Take 15 crystals that contain bromine. Their band gap and effective hole mass were worked out with LDA in VASP 6.6.1, and that is what the table shows. The mean atomic mass is just the formula worked out, not something the calculations produce. Keep in mind that LDA usually gives band gaps smaller than those measured. Some of these crystals exist only on paper, and calculations of this kind don't show whether all of them can be made.

| crystal | structure | mean atomic mass (u) | band gap (eV) | hole mass (mₑ) |
|---|---|---|---|---|
| Li5Br2Cl3 | R-3m | 30 | 5.2 | 0.82 |
| RbKIBr | R3m | 83 | 3.7 | 1.09 |
| SnH5CIBr2N2 | Pm | 38 | 0.9 | 0.15 |
| La2I3Br3 | Amm2 | 112 | 1.6 | 0.67 |
| K4BrCl3 | Pmmm | 43 | 4.4 | 0.91 |
| Cs2In2Br3F3 | R3m | 79 | 2.3 | 1.24 |
| Mg4GeBr4 | P-43m | 54 | 0.6 | 0.28 |
| CsPb2Br5 | I4/mcm | 118 | 2.8 | 1.16 |
| Sr2IBr3 | P-6m2 | 90 | 2.9 | 2.56 |
| MgSn2I3Br3 | P31m | 98 | 1.4 | 0.46 |
| CsPbBr2F | P4/mmm | 104 | 1.4 | 0.16 |
| SnH5CI2BrN2 | Pm | 41 | 0.4 | 0.07 |
| Rb2In2Br3F3 | R3m | 70 | 2.2 | 1.48 |
| CsPbBr3 | cubic perovskite | 116 | 1.2 | 0.11 |
| CsPbBr2Cl | P4/mmm | 107 | 1.2 | 0.12 |

If you run down the column, Sr2IBr3 has the largest effective hole mass at 2.56 mₑ, and SnH5CI2BrN2 has the smallest at 0.07 mₑ. Looking across the table, a larger band gap tends to come with a larger effective hole mass.

Compare Li5Br2Cl3 with Rb2In2Br3F3. The band gap is larger for Li5Br2Cl3 (5.2 eV against 2.2 eV), but the effective hole mass of Li5Br2Cl3 is smaller (0.82 mₑ against 1.48 mₑ). The mean effective hole mass is 0.23 mₑ for the 3 crystals that contain tin and 0.88 mₑ for all the rest.